### Calculated values of surface energy, mean nearest-neighbour distance and work function for films with (100) faces

The surface energy, mean nearest-neighbour distance and work function of 11 films with (100) faces are listed in the table below. All values were calculated with PBEsol in GPAW.

```json
[
  {"crystal": "YRu2Si2(100)", "crystal structure": "I4/mmm", "film": "8.3 Å", "surface energy (J/m²)": 2.5, "mean nearest-neighbour distance (Å)": 2.49, "work function (eV)": 4.49},
  {"crystal": "KZnBi(100)", "crystal structure": "P4/nmm", "film": "9.4 Å", "surface energy (J/m²)": 0.3, "mean nearest-neighbour distance (Å)": 2.97, "work function (eV)": 3.07},
  {"crystal": "Al3Co2(100)", "crystal structure": "C2/m", "film": "3.7 Å", "surface energy (J/m²)": 1.5, "mean nearest-neighbour distance (Å)": 2.36, "work function (eV)": 3.99},
  {"crystal": "CuSe2(100)", "crystal structure": "Pnnm", "film": "15.0 Å", "surface energy (J/m²)": 0.5, "mean nearest-neighbour distance (Å)": 2.39, "work function (eV)": 5.04},
  {"crystal": "Hf3Si2(100)", "crystal structure": "P4/mbm", "film": "10.5 Å", "surface energy (J/m²)": 2.6, "mean nearest-neighbour distance (Å)": 2.60, "work function (eV)": 3.88},
  {"crystal": "CaGa(100)", "crystal structure": "Cmcm", "film": "3.9 Å", "surface energy (J/m²)": 0.7, "mean nearest-neighbour distance (Å)": 2.76, "work function (eV)": 2.35},
  {"crystal": "HfVSi(100)", "crystal structure": "P4/nmm", "film": "3.6 Å", "surface energy (J/m²)": 2.7, "mean nearest-neighbour distance (Å)": 2.53, "work function (eV)": 4.03},
  {"crystal": "TaW(100)", "crystal structure": "Cmmm", "film": "4.8 Å", "surface energy (J/m²)": 3.7, "mean nearest-neighbour distance (Å)": 2.65, "work function (eV)": 3.85},
  {"crystal": "LaCu2Si2(100)", "crystal structure": "I4/mmm", "film": "8.2 Å", "surface energy (J/m²)": 1.6, "mean nearest-neighbour distance (Å)": 2.50, "work function (eV)": 3.93},
  {"crystal": "PtF4(100)", "crystal structure": "Fdd2", "film": "7.0 Å", "surface energy (J/m²)": 0.9, "mean nearest-neighbour distance (Å)": 1.88, "work function (eV)": 8.02},
  {"crystal": "Sn2TeSe(100)", "crystal structure": "C2/m", "film": "7.1 Å", "surface energy (J/m²)": 0.4, "mean nearest-neighbour distance (Å)": 2.86, "work function (eV)": 4.18}
]
```

Values of the mean nearest-neighbour distance range from 1.88 Å for PtF4(100) to 2.97 Å for KZnBi(100). Crystals with a larger work function tend to have a smaller mean nearest-neighbour distance. Counter to the trend, Sn2TeSe(100) shows a mean nearest-neighbour distance of 2.86 Å, which is larger than the 2.60 Å found for Hf3Si2(100), even though Sn2TeSe(100) has the larger work function (4.18 eV against 3.88 eV).